This table collects calculated electron affinity, minimum direct gap and ionisation energy for 9 sheets that contain gallium, obtained with HSE06 in VASP. Before these calculations, all structures had been relaxed with PBE+D3(BJ).

| crystal | form | electron affinity (eV) | minimum direct gap (eV) | ionisation energy (eV) |
|---|---|---|---|---|
| GaCuBr4 | single layer | 4.51 | 1.8 | 6.25 |
| GaInSeS | single layer | 4.11 | 2.3 | 6.39 |
| GaInTe2 | single layer | 3.60 | 2.3 | 5.80 |
| GaSe | 2 layers | 3.55 | 2.4 | 5.93 |
| GaS | 2 layers | 3.65 | 3.2 | 6.50 |
| Ga5InTe6 | 2 layers | 3.45 | 1.9 | 5.27 |
| GaTe | 3 layers | 3.82 | 1.6 | 4.99 |
| GaGeTe | single layer | 3.77 | 1.7 | 5.36 |
| Ga2SeS | 2 layers | 3.47 | 2.7 | 6.10 |

Of all entries, GaS has the largest minimum direct gap, 3.2 eV, and GaTe the smallest, 1.6 eV. Where the ionisation energy is higher, the minimum direct gap is usually larger too. Against this tendency, GaCuBr4 combines a higher ionisation energy than GaInTe2 (6.25 eV against 5.80 eV) with a minimum direct gap that is smaller (1.8 eV against 2.3 eV). A further exception is GaInSeS, which has a higher ionisation energy than Ga2SeS (6.39 eV against 6.10 eV) but a smaller minimum direct gap (2.3 eV against 2.7 eV). The mean minimum direct gap is 2.7 eV among the 3 crystals that contain sulfur and 1.9 eV among the others.